Table of distance to the site's neighbours and change in volume per atom for point defects in crystals that contain germanium

For this part of the report, 16 point defects in crystals that contain germanium were calculated with PBEsol in GPAW, and their distance to the site's neighbours and change in volume per atom are given in the table.

```
crystal,crystal structure,defect,mean distance to neighbours (Å),change in volume (%)
Si3Ge4Sn,Cm,16.7% B,2.150,-5.345
Si3Ge4C,P3m1,16.7% Mn,2.454,-1.251
GeSnTeSe,R3m,"In-doped, cell of 28 atoms",2.867,-0.969
GeSn2Te2Se,P3m1,"Sb-doped, cell of 24 atoms",2.979,-0.961
TiWSi2Ge2,F222,25% V,2.838,-0.780
WGe2,I4/mmm,"Mo-doped, cell of 27 atoms",2.704,-0.073
TiWGe2,Pmm2,25% Ga,2.804,-0.053
Si2Ge,P3m1,25% Ga,2.477,0.234
Si3Ge2Sn,P3m1,"As-doped, cell of 36 atoms",2.540,0.353
SiGe6,Cm,8.33% Ga,2.446,0.428
SiGe2,F222,"12.5% As, −1% biaxial strain in the (110) plane",2.440,0.634
ZnCu2GeTe4,I-42m,"Ga-doped, cell of 32 atoms",2.662,0.890
SiGe7,P-4m2,"In-doped, cell of 32 atoms",2.560,1.350
Ti3NbSi2Ge2,Pmmm,25% Sb,2.893,4.205
HfGe2,Cmcm,12.5% Bi,2.843,6.577
Si2GeN4,Pm,12.5% S,2.172,10.050
```

No clear relation between distance to the site's neighbours and change in volume per atom could be seen in this table. Splitting the table into the 4 crystals that contain tin and the rest gave a mean change in volume per atom of −1.730 % for the first group and 1.851 % for the second.